Listed below are the effective hole mass and density of 11 crystals that contain barium, as calculated with LDA in VASP 6.6.1. Of the listed quantities, only the mean atomic mass is not a calculated result, since the formula fixes it.

```json
[
  {"crystal": "BaCaCl2F2 (P4mm)", "hole mass (mₑ)": 1.36, "density (g/cm³)": 4.2, "mean atomic mass (u)": 48},
  {"crystal": "Ba3NbGa3Si2O14 (P321)", "hole mass (mₑ)": 3.06, "density (g/cm³)": 5.2, "mean atomic mass (u)": 43},
  {"crystal": "Ba2Ca2HfTi3O12 (P-4)", "hole mass (mₑ)": 1.20, "density (g/cm³)": 6.0, "mean atomic mass (u)": 43},
  {"crystal": "BaSrTiSnO6 (P4/mmm)", "hole mass (mₑ)": 1.40, "density (g/cm³)": 6.4, "mean atomic mass (u)": 49},
  {"crystal": "Ba6Na2BiSbO12 (R-3)", "hole mass (mₑ)": 2.19, "density (g/cm³)": 6.4, "mean atomic mass (u)": 63},
  {"crystal": "BaBiClO2 (Cmcm)", "hole mass (mₑ)": 2.51, "density (g/cm³)": 6.6, "mean atomic mass (u)": 83},
  {"crystal": "BaTi2PbO6 (I4mm)", "hole mass (mₑ)": 0.83, "density (g/cm³)": 7.3, "mean atomic mass (u)": 54},
  {"crystal": "Ba2HfTiO6 (P4/mmm)", "hole mass (mₑ)": 1.17, "density (g/cm³)": 7.5, "mean atomic mass (u)": 60},
  {"crystal": "BaCaHf2O6 (Pm)", "hole mass (mₑ)": 1.66, "density (g/cm³)": 7.6, "mean atomic mass (u)": 63},
  {"crystal": "Ba2TaAlO6 (P4/mmm)", "hole mass (mₑ)": 1.41, "density (g/cm³)": 7.7, "mean atomic mass (u)": 58},
  {"crystal": "BaCaPt3O8 (R3m)", "hole mass (mₑ)": 2.62, "density (g/cm³)": 8.2, "mean atomic mass (u)": 69}
]
```

At the top end of the density range stands BaCaPt3O8 with 8.2 g/cm³. The bottom end is BaCaCl2F2 with 4.2 g/cm³. Crystals with a higher density mostly have a higher mean atomic mass as well, though the rule does not hold for every pair. One exception is Ba2TaAlO6: its density is higher than that of BaBiClO2 (7.7 g/cm³ against 6.6 g/cm³), yet its mean atomic mass is lower, at 58 u against 83 u. Although the atoms of BaBiClO2 are heavier than those of Ba2TaAlO6, BaBiClO2 has the lower density. Its volume per atom of 20.7 Å³, compared with 12.5 Å³, explains this fully. BaTi2PbO6 and Ba6Na2BiSbO12 form a further exception. The density of BaTi2PbO6, 7.3 g/cm³, is higher than the 6.4 g/cm³ of Ba6Na2BiSbO12, whereas the mean atomic mass of BaTi2PbO6, 54 u, is lower than the 63 u of Ba6Na2BiSbO12. Ba6Na2BiSbO12 is the less dense of the two even though its atoms are heavier. The reason is that they take up more room, with a volume per atom of 16.4 Å³ against 12.2 Å³ for BaTi2PbO6.